# Formation energy, minimum direct gap and mean nearest-neighbour distance across crystals of space group Pmc2_1

The table lists the formation energy, minimum direct gap and mean nearest-neighbour distance of 13 crystals of space group Pmc2_1, calculated with PBE+D3(BJ) in VASP.

| crystal | formation energy (eV/atom) | minimum direct gap (eV) | mean nearest-neighbour distance (Å) |
|---|---|---|---|
| SrH4O3 | -1.6182 | 4.5 | 1.20 |
| Mo2SeS3 | -0.9238 | 1.3 | 2.42 |
| W2SeS3 | -0.8468 | 1.3 | 2.43 |
| W2TeS3 | -0.7026 | 1.2 | 2.46 |
| Mo2TeSe3 | -0.5648 | 0.9 | 2.56 |
| WMoTeSe3 | -0.4913 | 1.0 | 2.56 |
| W2TeSe3 | -0.4188 | 1.0 | 2.57 |
| Sn2SeS3 | -0.4812 | 0.8 | 2.61 |
| Sb4Se3S3 | -0.3215 | 0.9 | 2.62 |
| Sb2SeSI2 | -0.5054 | 1.4 | 2.76 |
| BiSbS2I2 | -0.5893 | 1.7 | 2.77 |
| BiSbSe2I2 | -0.5273 | 1.4 | 2.87 |
| BiSbTe3 | -0.1265 | 0.4 | 2.96 |

In this set, the minimum direct gap is largest for SrH4O3 (4.5 eV) and smallest for BiSbTe3 (0.4 eV). On the whole, entries whose minimum direct gap is larger show a lower formation energy. Despite a minimum direct gap of 1.4 eV, larger than the 1.2 eV of W2TeS3, Sb2SeSI2 has a formation energy of -0.5054 eV/atom, which is higher than the -0.7026 eV/atom of W2TeS3. Likewise, the formation energy of BiSbS2I2 is higher than that of Mo2SeS3 (-0.5893 eV/atom against -0.9238 eV/atom), even though BiSbS2I2 has the larger minimum direct gap, 1.7 eV compared with 1.3 eV.